# Calculated change in volume per atom and maximum atomic spin moment for point defects in crystals that contain caesium

We start from 10 point defects in crystals that contain caesium. For each of them the table gives the change in volume per atom and maximum atomic spin moment, calculated at the r2SCAN level with VASP 6.6.1.

| crystal | crystal structure | defect | change in volume (%) | max. spin moment of an atom (μB) |
|---|---|---|---|---|
| Cs2ZrI6 | Fm-3m | Sb-doped, cell of 36 atoms | 0.34 | 0.12 |
| Cs2SiF6 | Fm-3m | Ga-doped, cell of 36 atoms | 1.05 | 0.13 |
| Cs2SnSe3 | C2/m | 25% Sr | −7.10 | 0.22 |
| CsBe2BO3F2 | R32 | Cl-doped, cell of 36 atoms | 3.22 | 0.32 |
| Cs3TaO8 | I-42m | F-doped, cell of 24 atoms | 3.23 | 0.43 |
| Cs3RbBr4 | Im-3m | Se-doped, cell of 32 atoms | 0.27 | 0.49 |
| CsRbIBr | P4/mmm | S-doped, cell of 32 atoms | −0.36 | 0.52 |
| CsCl | rock salt | S-doped, cell of 32 atoms | 0.33 | 0.52 |
| Cs2NaYF6 | Fm-3m | 8.33% S | 8.61 | 0.53 |
| Cs2PtF6 | P-3m1 | 25% Sr | −4.37 | 0.70 |

Sorting the crystals by change in volume per atom does not bring any order into the maximum atomic spin moment. The maximum atomic spin moment is largest for Cs2PtF6 with 25% Sr, at 0.70 μB, and smallest for Sb-doped Cs2ZrI6, at 0.12 μB.